# Volume per atom, maximum zone-centre phonon frequency without LO shift and minimum optical phonon frequency of crystals that contain copper

Below are calculated values of the volume per atom, maximum zone-centre phonon frequency without LO shift and minimum optical phonon frequency for 8 crystals that contain copper. The method throughout was LDA, run in VASP.

| crystal | volume per atom (Å³) | max. phonon at Γ, no LO shift (cm⁻¹) | min. optical phonon at Γ (cm⁻¹) |
|---|---|---|---|
| CoCu2 (fluorite) | 12.7 | 269.29 | 184 |
| CuRu (P4/mmm) | 12.3 | 265.00 | 166 |
| LiAlCu2 (Heusler) | 11.9 | 446.15 | 137 |
| Mg2CdCu (Heusler) | 16.9 | 249.32 | 85 |
| Cu2Au (CdI2 type) | 13.2 | 247.29 | 77 |
| Cu2O (Pn-3m) | 12.2 | 689.44 | 58 |
| GaInCu2O4 (P2/m) | 11.9 | 706.26 | 40 |
| CuAuSb2 (Cmmm) | 20.3 | 167.57 | −32 |

Maximum zone-centre phonon frequency without LO shift and volume per atom broadly run against each other here: a higher maximum zone-centre phonon frequency without LO shift usually comes with a smaller volume per atom. CoCu2 goes against this: its maximum zone-centre phonon frequency without LO shift is higher than that of CuRu (269.29 cm⁻¹ against 265.00 cm⁻¹), yet its volume per atom is larger (12.7 Å³ against 12.3 Å³). Maximum zone-centre phonon frequency without LO shift hardly separates Mg2CdCu from Cu2Au (249.32 cm⁻¹ and 247.29 cm⁻¹), whereas volume per atom does so clearly (16.9 Å³ and 13.2 Å³). In the table below, any negative phonon frequency is an imaginary one. Where one appears, the structure is not stable as it stands.